## Calculated work function, surface energy and net spin moment per atom for films with (100) faces

Below are 10 films with (100) faces with their work function, surface energy and net spin moment per atom. All values were calculated in the unnamed plane-wave code at the PBE level.

```
crystal         crystal structure    film  work function (eV)  surface energy (J/m²)  net moment per atom (μB)
TaMn(100)                    Cmmm   8.0 Å               3.573                   2.27                       0.9
FeNi(100)                    C2/m   8.3 Å               4.847                   1.95                       1.7
GdPdRuSi2(100)              I-4m2   8.2 Å               4.022                   1.74                       1.4
AlFe6AsN2(100)              I-42m   7.8 Å               4.181                   1.72                       0.9
Mn2AlAs(100)                 P2_1  14.1 Å               4.232                   1.36                       1.0
GdCuAs2(100)               P4/nmm   5.9 Å               4.298                   1.14                       1.7
FeMoAs2(100)               Pmn2_1   5.0 Å               4.871                   1.07                       0.2
Mn2AlSb(100)                 P2_1   4.9 Å               4.268                   0.80                       1.6
CaMn5S6(100)                 C2/m   5.5 Å               4.500                   0.68                       1.8
VO2(100)                 P4_2/mnm  13.7 Å               5.779                   0.42                       0.3
```

CaMn5S6(100) has the largest net spin moment per atom, at 1.8 μB. FeMoAs2(100) has the smallest, at 0.2 μB. No clear trend links the net spin moment per atom to the work function here. The work function hardly differs between FeNi(100) (4.847 eV) and FeMoAs2(100) (4.871 eV), yet the net spin moment per atom does: 1.7 μB against 0.2 μB.